## Computed defect formation energy, density of states near the Fermi level and outward shift of the neighbours for a set of silicon vacancies

With the unnamed code, the defect formation energy, density of states near the Fermi level and outward shift of the neighbours were computed at the r2SCAN level for 9 silicon vacancies, which are collected in the following table.

| crystal | crystal structure | defect | defect formation energy (eV) | DOS within 0.4 eV of the Fermi level (states/eV per atom) | mean outward shift of neighbours (Å) |
|---|---|---|---|---|---|
| SiGe5Sn2 | R3m | Si vacancy, cell of 31 atoms | 1.756 | 0.18 | −0.47 |
| CoNi3Si8 | R-3m | Si vacancy (site 1 of 4), cell of 35 atoms | 1.161 | 0.21 | 0.04 |
| ZrHfTi2Si8 | Amm2 | Si vacancy (site 4 of 6), cell of 35 atoms | 1.441 | 0.27 | 0.00 |
| HfSi2 | Cmcm | Si vacancy (next to 4 Hf and 4 Si), cell of 29 atoms | 0.655 | 0.23 | 0.00 |
| Si4Sn3 | R3m | Si vacancy (site 8 of 8), cell of 41 atoms | −0.458 | 0.17 | −0.46 |
| W3MoSi8 | P2/m | Si vacancy (site 1 of 4), cell of 23 atoms | 2.873 | 0.35 | −0.02 |
| NbPt2Si3 | Pmc2_1 | Si vacancy (next to 1 Nb, 5 Pt and 2 Si), cell of 23 atoms | 2.739 | 0.42 | 0.01 |
| Co2NiSi6 | I4/mmm | Si vacancy (next to 4 Co), cell of 44 atoms | 2.505 | 0.24 | −0.12 |
| Ni3PdSi4 | Pm | Si vacancy (site 2 of 4), cell of 31 atoms | 1.408 | 0.27 | −0.01 |

In general, a higher density of states near the Fermi level goes with a higher defect formation energy in this table, although the relation does not hold for every pair. One deviation is found for the Si vacancy in HfSi2 and the Si vacancy in SiGe5Sn2. The density of states near the Fermi level is 0.23 states/eV per atom for the Si vacancy in HfSi2 and 0.18 states/eV per atom for the Si vacancy in SiGe5Sn2, while the defect formation energy is 0.655 eV and 1.756 eV, so the defect formation energy of the Si vacancy in HfSi2 is lower despite its higher density of states near the Fermi level.

All defects are treated as neutral. Their energies refer to atoms exchanged with the pure elements.